## Gap between filled and empty levels and defect formation energy of point defects in crystals that contain zinc

All values below are calculated results, not measurements: gap between filled and empty levels and defect formation energy of 10 point defects in crystals that contain zinc, obtained with PBE using VASP 6.6.1.

```
crystal      crystal structure                                             defect  gap between filled and empty levels (eV)  defect formation energy (eV)
Zn2GeSnO6                   R3                Sn-on-Ge antisite, cell of 40 atoms                                      1.25                           0.1
ZnSe                  wurtzite                  Zn interstitial, cell of 37 atoms                                      0.00                           3.8
ZnCr2Se4                spinel                       Zn vacancy, cell of 27 atoms                                      0.00                           1.6
Zn4Cd3HgSe8                R3m                  Cd interstitial, cell of 33 atoms                                      0.14                           1.5
CdZnS2                  P6_3mc                   S interstitial, cell of 33 atoms                                      0.88                           1.6
MgZn2Cd3O6                P3m1          O vacancy (site 3 of 6), cell of 35 atoms                                      0.00                           3.2
ZnCr2O4               I4_1/amd                       Zn vacancy, cell of 27 atoms                                      0.00                           2.7
ZnCdSeS                   P3m1  Se-on-S antisite (next to 4 Zn), cell of 32 atoms                                      0.70                           0.0
Zn2Hg2SeS3                Pmm2                 S-on-Se antisite, cell of 32 atoms                                      0.29                           0.0
MgZnGe2O6               Pmc2_1                Mg-on-Zn antisite, cell of 40 atoms                                      2.36                          -2.9
```

- The 5 crystals that contain selenium have a mean gap between filled and empty levels of 0.23 eV, the rest a mean of 0.90 eV.
- Crystals with a higher defect formation energy tend to have a smaller gap between filled and empty levels, though not without exceptions.
- The S interstitial in CdZnS2 goes against this: its defect formation energy is higher than that of the S-on-Se antisite in Zn2Hg2SeS3 (1.6 eV against 0.0 eV), yet its gap between filled and empty levels is larger (0.88 eV against 0.29 eV).

Defect energies are for neutral defects, with atoms exchanged with the pure elements.